**Calculated maximum zone-centre phonon frequency without LO shift, mean nearest-neighbour distance and formation energy of crystals of two elements**

Calculations with the unnamed code at the PBEsol level have now been completed for 9 crystals of two elements, and the table gives their maximum zone-centre phonon frequency without LO shift, mean nearest-neighbour distance and formation energy. Unlike the other columns, the mean atomic mass comes from the formula and not from the calculations.

```
crystal              max. phonon at Γ, no LO shift (cm⁻¹)  mean atomic mass (u)  mean nearest-neighbour distance (Å)  formation energy (eV/atom)
Cu2Au (cubic Laves)                                 345.9                 108.0                               2.5497                      0.0199
Al2Sn (P6_222)                                      211.8                  57.6                               2.9419                      0.1482
Ta2F (Fmmm)                                         444.6                 127.0                               2.0638                     -0.8087
V7Ru (Im-3m)                                        299.6                  57.2                               2.5584                     -0.1655
Cu2Ru (CdI2 type)                                   245.7                  76.1                               2.5403                      0.2076
AgAu (P4/mmm)                                       164.9                 152.4                               2.8541                     -0.0639
Zr2Ag (I4/mmm)                                      202.3                  96.8                               2.9876                     -0.1246
Si5Sn (R32)                                         310.3                  43.2                               2.6111                      0.3490
PtRu5 (R32)                                         250.5                 116.7                               2.6487                      0.0048
```

At 444.6 cm⁻¹, the maximum zone-centre phonon frequency without LO shift of Ta2F is the highest in the set, while AgAu comes lowest with 164.9 cm⁻¹. Looking across the table, maximum zone-centre phonon frequency without LO shift tends to fall as mean nearest-neighbour distance rises, although the trend is not strict. The trend does not hold for Si5Sn and Cu2Ru. Although Si5Sn has the larger mean nearest-neighbour distance (2.6111 Å against 2.5403 Å), its maximum zone-centre phonon frequency without LO shift is higher: 310.3 cm⁻¹ against 245.7 cm⁻¹.